For 10 point defects in crystals that contain silicon, maximum shift of a host atom and maximum gap near the Fermi level as calculated with PBE using VASP.

| crystal | crystal structure | defect | max. shift of a host atom (Å) | max. gap near the Fermi level (eV) |
|---|---|---|---|---|
| Si2GeN4 | P2_1/m | Ge-on-Si antisite (site 1 of 2), cell of 28 atoms | 0.085 | 3.46 |
| SiC | P3m1 | C vacancy (site 3 of 5), cell of 39 atoms | 0.107 | 0.71 |
| Si5GeC6 | P3m1 | Cu interstitial, cell of 49 atoms | 0.117 | 1.68 |
| SiGeSn2O8 | Pmmm | Ge-on-Sn antisite (site 1 of 2), cell of 24 atoms | 0.128 | 0.77 |
| Si4SnC5 | R3m | Cu interstitial, cell of 31 atoms | 0.135 | 0.47 |
| Si10GeSn | Cm | Ge interstitial, cell of 37 atoms | 0.157 | 0.38 |
| Mg4SiSnO8 | F-43m | H interstitial, cell of 29 atoms | 0.267 | 2.73 |
| Mg4ZrSi2SnN8 | P1 | Sn-on-Si antisite (site 2 of 2), cell of 32 atoms | 0.283 | 2.19 |
| Zr2SiGeO8 | I-4 | Zr vacancy (site 1 of 2), cell of 23 atoms | 0.473 | 3.14 |
| Si4GeSnN8 | Pm | N-on-Si antisite (site 4 of 4), cell of 28 atoms | 0.675 | 0.40 |

Maximum shift of a host atom shows no clear dependence on maximum gap near the Fermi level among these crystals. Of all entries, the Ge-on-Si antisite in Si2GeN4 has the largest maximum gap near the Fermi level and the Ge interstitial in Si10GeSn the smallest maximum gap near the Fermi level, with 3.46 eV and 0.38 eV.